# Crystals of three elements compared by formation energy, minimum direct gap and mean nearest-neighbour distance

The table below lists the formation energy, minimum direct gap and mean nearest-neighbour distance of 13 crystals of three elements. All values were calculated with r2SCAN in VASP.

```
crystal	structure	formation energy (eV/atom)	minimum direct gap (eV)	mean nearest-neighbour distance (Å)
Pb3Te2S	I4/mmm	-0.5152	0.577	3.0766
Bi5Sb3Te12	Pm	-0.1763	0.867	2.9325
Ba4Te3S	Pm-3m	-2.1361	2.079	3.4641
Rb2SiF6	Fm-3m	-3.4198	8.321	1.9886
Al2Ge2O7	C2/c	-2.5207	4.357	1.7409
GaInTe2	I222	-0.3052	0.304	2.8861
V2CdO6	C2/m	-2.3237	2.883	1.7709
Al5InN6	P4/mmm	-1.1095	4.254	1.9876
HgPb3S4	P3m1	-0.3899	1.135	2.7010
Al5BP6	P3m1	-0.5437	1.142	2.2685
Zn3PbTe4	P-43m	-0.3954	1.425	2.7437
Y2Br3N	Ibam	-2.1872	3.506	2.5843
YCuO2	P6_3/mmc	-2.6417	3.058	1.9322
```

The mean nearest-neighbour distance and the minimum direct gap tend to move in opposite directions: where the mean nearest-neighbour distance is larger, the minimum direct gap is mostly smaller. Here is one case that does not fit: the mean nearest-neighbour distance is 3.4641 Å for Ba4Te3S and 2.8861 Å for GaInTe2, while the minimum direct gap is 2.079 eV for Ba4Te3S and 0.304 eV for GaInTe2, so Ba4Te3S has the larger minimum direct gap of the two.